**Minimum direct gap, layer spacing and interlayer binding energy of sheets that contain tungsten**

Here we collect 6 sheets that contain tungsten together with their minimum direct gap, layer spacing and interlayer binding energy. Every value was calculated with rev-vdW-DF2, using VASP.

| crystal | form | minimum direct gap (eV) | layer spacing (Å) | binding energy of the two layers (J/m²) |
|---|---|---|---|---|
| WTe2 | turned 180°, Te over Te | 1.133 | 7.78 | 0.228 |
| WTeSe | turned 180°, Te over a hollow | 0.871 | 6.94 | 0.321 |
| WTeS | parallel, S over W | 0.501 | 6.59 | 0.386 |
| WSe2 | parallel, Se over W | 1.560 | 6.56 | 0.354 |
| WS2 | turned 180°, S over W | 1.850 | 6.22 | 0.364 |
| WO2 | turned 180°, O over O | 1.738 | 5.44 | 0.204 |

Of all the crystals in the table, WS2 has the largest minimum direct gap, 1.850 eV, and WTeS the smallest, 0.501 eV. Crystals with a larger layer spacing mostly have a smaller minimum direct gap. WTe2 and WTeS go against this. Although WTe2 has the larger layer spacing of the two (7.78 Å and 6.59 Å), its minimum direct gap of 1.133 eV is larger than the 0.501 eV of WTeS. The mean minimum direct gap is 0.835 eV for the 3 crystals that contain tellurium and 1.716 eV for all the others. A similar layer spacing does not guarantee a similar minimum direct gap. WTeS has 6.59 Å and WSe2 has 6.56 Å, but their minimum direct gaps are 0.501 eV and 1.560 eV.